Calculated minimum direct gaps for crystals of two elements

The table below lists the minimum direct gaps of 14 crystals of two elements, calculated with HSE06@PBE in GPAW. I should mention that the geometries were relaxed with r2SCAN before these calculations were done. Unlike the other columns, the mean atomic mass was not calculated but taken from the formula.

| crystal | structure | mean atomic mass (u) | minimum direct gap (eV) |
|---|---|---|---|
| Rb3Sb | P6_3/mmc | 94.5 | 0.744 |
| Ge7C5 | R3 | 47.4 | 1.431 |
| ZnP4 | P4_12_12 | 37.9 | 1.609 |
| Mg3P2 | Pn-3m | 27.0 | 1.916 |
| AlSb | zinc blende | 74.4 | 2.136 |
| TlI | CsCl type | 165.6 | 2.562 |
| SnO2 | I4/mmm | 50.2 | 3.607 |
| SiC2 | P3m1 | 17.4 | 4.224 |
| RbI | CsCl type | 106.2 | 4.577 |
| KI | CsCl type | 83.0 | 4.597 |
| ZrO2 | Pca2_1 | 41.1 | 6.038 |
| CaCl2 | Pnnm | 37.0 | 7.140 |
| SiO2 | Fd-3m | 20.0 | 7.218 |
| RbF | rock salt | 52.2 | 7.888 |

The minimum direct gap ranges from 0.744 eV for Rb3Sb to 7.888 eV for RbF. I don't see a clear connection between the mean atomic mass and the minimum direct gap in these results. Taking the 3 crystals that contain oxygen on their own, their minimum direct gap averages 5.621 eV, against 3.529 eV for the rest.